Below are PET-OMAD-S values of elastic constant C11 and heat capacity at 300 K for 15 crystals that contain barium, obtained with UPET 0.3.1.

```
crystal,structure,C11 (GPa),isobaric heat capacity at 300 K (J/(K·mol of atoms))
BaZn,R-3m,45,25.3
Ba2PCl,R-3m,56,25.0
BaAgAs,P-6m2,106,25.0
BaClF,P4/nmm,72,24.6
BaAgSF,P4/nmm,103,24.5
BaNaP,P-62m,52,24.4
BaSi2,P4_332,87,23.2
BaRh2P2,I4/mmm,169,23.0
BaSi2,CdI2 type,106,23.0
BaHgO2,R-3m,61,22.0
Ba2TiSnO6,Fm-3m,280,21.0
BaTiO3,R3m,253,20.5
BaGaSiH,P3m1,118,19.4
BaAlSiH,P3m1,119,18.8
BaB6,Pm-3m,387,14.0
```

Among these crystals, BaZn shows the highest heat capacity at 300 K and BaB6 the lowest, with 25.3 J/(K·mol of atoms) and 14.0 J/(K·mol of atoms). Crystals with a higher heat capacity at 300 K mostly have a lower elastic constant C11. Counter to this, the elastic constant C11 of BaAgAs (106 GPa) is higher than that of BaHgO2 (61 GPa), although BaAgAs has the higher heat capacity at 300 K (25.0 J/(K·mol of atoms) against 22.0 J/(K·mol of atoms)).